Calculated maximum atomic spin moment and density of states near the Fermi level of point defects in crystals that contain oxygen

Listed below are 6 point defects in crystals that contain oxygen with their maximum atomic spin moment and density of states near the Fermi level. All values were computed with PBE using VASP.

| crystal | crystal structure | defect | max. spin moment of an atom (μB) | DOS within 0.4 eV of the Fermi level (states/eV per atom) |
|---|---|---|---|---|
| LiCo2O4 | P2/m | 25% Fe | 1.9 | 0.55 |
| TiVO4 | Pc | Ti vacancy, cell of 35 atoms | 0.8 | 0.20 |
| TiAlO3 | R-3 | Sn-doped, cell of 40 atoms | 1.0 | 0.21 |
| Ba2VSbO6 | P4/mmm | Cu interstitial, cell of 31 atoms | 1.5 | 0.30 |
| TiCrO4 | Cmmm | Fe-doped, cell of 24 atoms | 2.1 | 0.40 |
| VO2 | P4_2/mnm | Hf-doped, cell of 24 atoms | 1.2 | 0.46 |

Fe-doped TiCrO4 shows the largest maximum atomic spin moment of the set, 2.1 μB, and the Ti vacancy in TiVO4 the smallest, 0.8 μB. The maximum atomic spin moment and the density of states near the Fermi level broadly increase together across the table. An exception is the Cu interstitial in Ba2VSbO6. With a larger maximum atomic spin moment than Hf-doped VO2 (1.5 μB and 1.2 μB), it has the lower density of states near the Fermi level (0.30 states/eV per atom and 0.46 states/eV per atom). Crystals that contain vanadium, 3 in number, show a mean maximum atomic spin moment of 1.2 μB, while the others show 1.7 μB.